**Computed density and Debye temperature of crystals of space group C2**

Listed here are 8 crystals of space group C2 with their density and Debye temperature. These are calculated values, obtained with SevenNet-0+D3(BJ) in SevenNet 0.13.0, not measurements.

```
crystal	density (g/cm³)	elastic Debye temperature (K)
Al3Ga4As7	4.59	299.15
K2GePbO4	4.98	216.53
Ga3AsP2O12	3.74	361.18
In4Cu3AgS8	4.86	205.92
LuScSi2O7	4.88	530.00
ZnHg2Se3	7.91	138.02
Ga2In3Sb5	5.59	155.19
Zn6Te5Se	5.64	176.69
```

As a rule, crystals with a higher Debye temperature have a lower density, though the tendency is not strict. One exception is LuScSi2O7. Its Debye temperature is higher than that of Al3Ga4As7 (530.00 K against 299.15 K), yet its density is higher (4.88 g/cm³ against 4.59 g/cm³). Among these crystals the density is highest for ZnHg2Se3 and lowest for Ga3AsP2O12, with values of 7.91 g/cm³ and 3.74 g/cm³.